A table of net spin moment per atom and density of states near the Fermi level for crystals that contain silicon

Collected here are 6 crystals that contain silicon together with their net spin moment per atom and density of states near the Fermi level, as calculated in SIESTA 5.4.2 with AM05. The calculations use crystal structures that had already been relaxed with another method, PBE.

```
crystal               net moment per atom (μB)  DOS within 0.2 eV of the Fermi level (states/eV per atom)
Ru2Si (P6_3/mmc)                          0.00                                                      1.412
Pd3Ru3Si2Ge (P-6)                         0.00                                                      0.996
Co3Pd3Si2Ge (P-6)                         0.20                                                      0.968
VNiSi (half-Heusler)                      0.31                                                      1.370
VPtSi (half-Heusler)                      0.33                                                      0.858
MnSi (P2_13)                              0.44                                                      0.751
```

Crystals with a higher density of states near the Fermi level tend to have a smaller net spin moment per atom. One exception is VNiSi, which has a higher density of states near the Fermi level than Pd3Ru3Si2Ge (1.370 states/eV per atom against 0.996 states/eV per atom) but a larger net spin moment per atom (0.31 μB against 0.00 μB).